The following table contains calculated values of the formation energy and mean nearest-neighbour distance for 6 crystals that contain mercury. The calculations were performed in VASP with PW91. Unlike the other columns, the mean atomic mass derives from the chemical formula alone.

\begin{tabular}{lrrrr}
\hline
crystal & structure & formation energy (eV/atom) & mean atomic mass (u) & mean nearest-neighbour distance (Å) \\
\hline
NiCu2Hg & P4/mmm & 0.1236 & 96.59 & 2.68 \\
ScHgC2 & P4/nmm & 0.2721 & 67.39 & 1.84 \\
Zn2CdHgS4 & P3m1 & -0.5738 & 71.50 & 2.43 \\
Mg2Hg2SeS3 & P3m1 & -0.7814 & 78.12 & 2.54 \\
MnHgSe2 & R3m & -0.2560 & 103.37 & 2.58 \\
Nb2Hg & P6\_3/mmc & 0.2579 & 128.80 & 2.80 \\
\hline
\end{tabular}

The largest mean nearest-neighbour distance in the table belongs to Nb2Hg (2.80 Å). The smallest belongs to ScHgC2 (1.84 Å). In general, crystals with a larger mean nearest-neighbour distance also have a higher mean atomic mass, although the relation is not strict. One exception is NiCu2Hg, compared with MnHgSe2. Although the mean nearest-neighbour distance of NiCu2Hg is larger (2.68 Å against 2.58 Å), its mean atomic mass (96.59 u) is lower than that of MnHgSe2 (103.37 u).